Listed below are the mean nearest-neighbour distance and formation energy of 9 crystals that contain osmium. None of the values is taken from experiment: each was calculated with r2SCAN, with VASP used for the runs.

```
crystal     structure  mean nearest-neighbour distance (Å)  formation energy (eV/atom)
Sc2Os2O7        Fd-3m                               2.0427                      -2.233
Al4RuOs        Pmc2_1                               2.5703                      -0.605
Al8FeRuOs2         Pm                               2.5472                      -0.486
Lu3ScOs8         P3m1                               2.7254                      -0.434
LuOs2        P6_3/mmc                               2.7375                      -0.431
Ta4Ru3Os           C2                               2.6890                      -0.273
TiOsSb           P31m                               2.5524                      -0.265
OsB2             Pmmn                               1.9401                      -0.224
OsRe2B2        P4/mbm                               2.1396                      -0.052
```

For the crystals listed here, the mean nearest-neighbour distance cannot be predicted from the formation energy in any clear way. At one end of the range lies OsRe2B2, whose formation energy of -0.052 eV/atom is the highest in the table. At the other end lies Sc2Os2O7, with -2.233 eV/atom.